Computed volume per atom, elastic constant C13 and elastic constant C11 of selected crystals of space group P4/mmm

This entry collects calculated values of the volume per atom, elastic constant C13 and elastic constant C11 for 17 crystals of space group P4/mmm. All calculations were carried out in VASP at the PBEsol level.

```
crystal,volume per atom (Å³),C13 (GPa),C11 (GPa)
YScAs2,21.9,26.7,154.89
YAlAs2,21.8,31.9,143.37
MgAl,18.9,39.3,103.94
Ta3W,17.1,187.4,334.67
Ta3AlRu2,16.0,142.9,402.95
TaRh,15.4,194.2,429.03
GaCuS2,15.3,75.5,161.33
ZnAg,15.2,113.2,126.14
TaAl5CuMo,14.9,73.5,228.98
BaZr2PbO6,14.4,87.3,318.90
Mn2CoAu,13.5,156.6,224.38
KLuSn2O6,12.9,86.0,303.91
TaCo2Ir,12.7,203.1,462.17
Al3Co2Ir,12.0,141.7,326.61
TiAlCo2,12.0,143.4,332.00
Ca2TaAlO6,11.5,96.1,408.44
NaLiH2,11.1,12.9,66.38
```

Among the crystals listed, YScAs2 has the largest volume per atom, at 21.9 Å³, and NaLiH2 the smallest, at 11.1 Å³. Comparing the volume per atom with the elastic constant C11 across the table reveals no evident trend. Averaged over the 4 crystals that contain cobalt, the volume per atom is 12.6 Å³. For the others it is 15.9 Å³.